Density and Young's modulus of crystals of space group Fm-3m: calculated values

The table lists the density and Young's modulus of 11 crystals of space group Fm-3m. I calculated all values with SevenNet-0 in SevenNet 0.13.0.

```json
[
  {"crystal": "Ti2SnPbO6", "density (g/cm³)": 6.92, "Young's modulus (GPa)": 213.2},
  {"crystal": "Ca2CuWO6", "density (g/cm³)": 5.70, "Young's modulus (GPa)": 74.2},
  {"crystal": "Sr2CuAsO6", "density (g/cm³)": 5.78, "Young's modulus (GPa)": 135.4},
  {"crystal": "BaCaSn2O6", "density (g/cm³)": 6.02, "Young's modulus (GPa)": 204.1},
  {"crystal": "La2ScAlO6", "density (g/cm³)": 6.08, "Young's modulus (GPa)": 191.3},
  {"crystal": "Fe3Mo", "density (g/cm³)": 8.89, "Young's modulus (GPa)": 151.4},
  {"crystal": "Sr2InPO6", "density (g/cm³)": 5.84, "Young's modulus (GPa)": 227.8},
  {"crystal": "Ca2MgSO6", "density (g/cm³)": 3.71, "Young's modulus (GPa)": 193.2},
  {"crystal": "Ba2TiRuO6", "density (g/cm³)": 6.52, "Young's modulus (GPa)": 186.5},
  {"crystal": "Li3Bi", "density (g/cm³)": 5.07, "Young's modulus (GPa)": 22.2},
  {"crystal": "SrNbRu2O6", "density (g/cm³)": 6.70, "Young's modulus (GPa)": 76.6}
]
```

Across the table, the density and the Young's modulus vary without a clear pattern between them. For Sr2CuAsO6 the Young's modulus is 135.4 GPa and for Sr2InPO6 it is 227.8 GPa, a clear difference, even though their density values, 5.78 g/cm³ and 5.84 g/cm³, are nearly the same.